We calculate mean nearest-neighbour distance, ionisation energy and electron affinity for 10 films that contain phosphorus with LDA, using VASP, and list them below.

```json
[
  {"crystal": "Al3As2P(100)", "crystal structure": "I-4m2", "film": "7.9 Å", "mean nearest-neighbour distance (Å)": 2.3775, "ionisation energy (eV)": 5.63, "electron affinity (eV)": 4.541},
  {"crystal": "Ga3SbAsP(11-20)", "crystal structure": "P3m1", "film": "6.0 Å", "mean nearest-neighbour distance (Å)": 2.4105, "ionisation energy (eV)": 5.18, "electron affinity (eV)": 5.089},
  {"crystal": "GaBP2(11-20)", "crystal structure": "R3m", "film": "5.2 Å", "mean nearest-neighbour distance (Å)": 1.9940, "ionisation energy (eV)": 4.68, "electron affinity (eV)": 4.150},
  {"crystal": "AlInAsP(11-20)", "crystal structure": "R3m", "film": "6.1 Å", "mean nearest-neighbour distance (Å)": 2.3994, "ionisation energy (eV)": 5.48, "electron affinity (eV)": 5.073},
  {"crystal": "AlGaPN(11-20)", "crystal structure": "P3m1", "film": "8.6 Å", "mean nearest-neighbour distance (Å)": 2.0157, "ionisation energy (eV)": 5.11, "electron affinity (eV)": 3.924},
  {"crystal": "InP(110)", "crystal structure": "–", "film": "12 Å, P at the surface", "mean nearest-neighbour distance (Å)": 2.5055, "ionisation energy (eV)": 5.33, "electron affinity (eV)": 4.283},
  {"crystal": "Al3GaAsP3(11-20)", "crystal structure": "R3m", "film": "9.7 Å", "mean nearest-neighbour distance (Å)": 2.3396, "ionisation energy (eV)": 5.66, "electron affinity (eV)": 4.843},
  {"crystal": "AlInSbP(11-20)", "crystal structure": "R3m", "film": "8.4 Å", "mean nearest-neighbour distance (Å)": 2.4844, "ionisation energy (eV)": 5.15, "electron affinity (eV)": 4.280},
  {"crystal": "In2SbP(11-20)", "crystal structure": "P3m1", "film": "8.7 Å", "mean nearest-neighbour distance (Å)": 2.5724, "ionisation energy (eV)": 5.14, "electron affinity (eV)": 4.074},
  {"crystal": "AlGa2P3(11-20)", "crystal structure": "P3m1", "film": "7.7 Å", "mean nearest-neighbour distance (Å)": 2.3154, "ionisation energy (eV)": 5.65, "electron affinity (eV)": 4.521}
]
```

Of all entries, Al3GaAsP3(11-20) has the highest ionisation energy, 5.66 eV, and GaBP2(11-20) the lowest, 4.68 eV. Sorting by electron affinity roughly sorts by ionisation energy too: the larger the electron affinity, the higher the ionisation energy, on the whole.

Not every pair follows the rule. The electron affinity of Ga3SbAsP(11-20) is larger than that of AlGa2P3(11-20), 5.089 eV against 4.521 eV, yet its ionisation energy, 5.18 eV, is lower than that of AlGa2P3(11-20), 5.65 eV. Of the crystals listed, 6 contain aluminium. Their mean ionisation energy is 5.45 eV, that of the others 5.08 eV.